# Calculated volumes per atom of crystals that contain titanium

Using VASP 6.6.1 at the r2SCAN level, we obtain the volumes per atom of 11 crystals that contain titanium, listed in the table. We take the mean atomic mass directly from the formula, not from the calculations.

```
crystal              volume per atom (Å³)  mean atomic mass (u)
TiH2 (rutile)                         8.2                  16.6
TiBe (CsCl type)                     12.6                  28.4
Ti7NbS8 (P-6m2)                      15.0                  42.8
Ti5TaAl2C4 (P3m1)                    12.8                  43.5
TiNi8Si6Ge (R3)                      11.7                  47.4
HfTiO4 (Pmma)                        12.6                  48.4
Zr2TiNbSi2C2 (Pmm2)                  15.4                  50.4
Ti3InN (Pm-3m)                       14.7                  54.5
HfTiSi3Ge (Cm)                       15.6                  63.9
ZrHf4Ti3O4 (Cm)                      14.2                  84.4
BaSrTi2Te6 (P-6m2)                   32.1                 108.6
```

The table shows a tendency for the volume per atom to increase with the mean atomic mass. A comparison of HfTiO4 and Ti7NbS8 runs against this tendency. HfTiO4 has the higher mean atomic mass of the two (48.4 u against 42.8 u), while its volume per atom (12.6 Å³) is smaller than that of Ti7NbS8 (15.0 Å³). BaSrTi2Te6 gives the largest volume per atom, 32.1 Å³. At the other end, TiH2 gives 8.2 Å³.